## Point defects in crystals that contain indium: change in volume per atom, substitution energy and maximum gap near the Fermi level

This table covers 7 point defects in crystals that contain indium. For each crystal it gives change in volume per atom, substitution energy and maximum gap near the Fermi level. The values come from r2SCAN+D3(BJ) calculations run in the unnamed plane-wave code.

```
crystal      crystal structure                      defect  change in volume (%)  substitution energy (eV)  max. gap near the Fermi level (eV)
GaInO3                P6_3/mmc  Al-doped, cell of 40 atoms                  −2.3                     −2.81                                 2.4
MgInAg2F7                 Imma  Tl-doped, cell of 44 atoms                   0.7                      3.31                                 1.4
AlIn3N4                     Pm  Zn-doped, cell of 32 atoms                   0.9                      4.26                                 0.8
Al2In2Sb3As                 Pm  Ge-doped, cell of 32 atoms                   0.1                      1.35                                 0.8
GaIn3TeSe3                P3m1  Br-doped, cell of 32 atoms                  −0.8                     −0.05                                 0.6
GaIn2Se3                    P1  Sn-doped, cell of 36 atoms                   1.3                      1.58                                 0.6
InSe                     P-6m2  Sr-doped, cell of 32 atoms                   2.4                     −0.50                                 0.3
```

The maximum gap near the Fermi level is largest for Al-doped GaInO3 (2.4 eV) and smallest for Sr-doped InSe (0.3 eV). As a rule, the change in volume per atom is smaller in crystals whose maximum gap near the Fermi level is larger. Tl-doped MgInAg2F7 and Br-doped GaIn3TeSe3 are an example of an exception. Although the maximum gap near the Fermi level of Tl-doped MgInAg2F7 is larger, at 1.4 eV against 0.6 eV, its change in volume per atom is larger, at 0.7 % against −0.8 %. Averaged over the 3 crystals that contain selenium, the maximum gap near the Fermi level is 0.5 eV. Averaged over the others, it is 1.4 eV.

Defect energies are given for atoms exchanged with the pure elements. The defects carry no charge.